## Results for crystals that contain germanium: volume per atom, maximum zone-centre phonon frequency without LO shift and elastic constant C33

I've put the volume per atom, maximum zone-centre phonon frequency without LO shift and elastic constant C33 of 10 crystals that contain germanium into the table below. The figures come from PET-OMat-S calculations run in UPET.

| crystal | volume per atom (Å³) | max. phonon at Γ, no LO shift (cm⁻¹) | C33 (GPa) |
|---|---|---|---|
| Ru6GeAs (R-3m) | 14.33 | 292.96 | 355 |
| Ti3Co3SiGe2 (P-6) | 13.52 | 405.08 | 246 |
| Zr3Co3SiGe2 (P-6) | 15.34 | 395.55 | 221 |
| GeSnC12 (R3m) | 8.03 | 1218.21 | 193 |
| Ga2GeC (P6_3/mmc) | 14.80 | 386.67 | 144 |
| CaCoNiGe2 (I-4m2) | 16.55 | 261.76 | 134 |
| Hf2SiGeSe2 (P-4m2) | 18.63 | 300.77 | 128 |
| Ge5Se4S (R-3m) | 22.21 | 222.05 | 77 |
| LiGe2BiP4 (I-4) | 23.30 | 367.49 | 51 |
| GeSe2 (I-42d) | 29.99 | 280.48 | 26 |

There is a general tendency for the volume per atom to be smaller where the elastic constant C33 is higher. Ru6GeAs has a higher elastic constant C33 than GeSnC12 (355 GPa against 193 GPa), but its volume per atom, 14.33 Å³, is larger than that of GeSnC12, 8.03 Å³.